Electronic permittivity, formation energy and static permittivity of crystals that contain zinc

What follows are calculated electronic permittivity, formation energy and static permittivity for 6 crystals that contain zinc. I did the calculations in the unnamed plane-wave code at the PBE level.

```
crystal,electronic relative permittivity,formation energy (eV/atom),static relative permittivity
MgZn4S5 (R3m),5.511,-0.94,9
ZnS (zinc blende),5.949,-0.82,9
ZnS (wurtzite),5.869,-0.82,9
ZnGa2Se4 (I-4),7.705,-0.65,11
ZnPb3Se3S (R3m),8.847,-0.46,14
Zn4SiGe2SnN8 (P1),6.226,-0.24,11
```

There is a loose tendency for crystals with a higher formation energy to have a higher static permittivity too. An exception I noticed is Zn4SiGe2SnN8: its formation energy of -0.24 eV/atom is above the -0.46 eV/atom of ZnPb3Se3S, but its static permittivity, 11, is lower than the 14 I get for ZnPb3Se3S. Of all the crystals here, Zn4SiGe2SnN8 has the highest formation energy, -0.24 eV/atom, and MgZn4S5 the lowest formation energy, -0.94 eV/atom.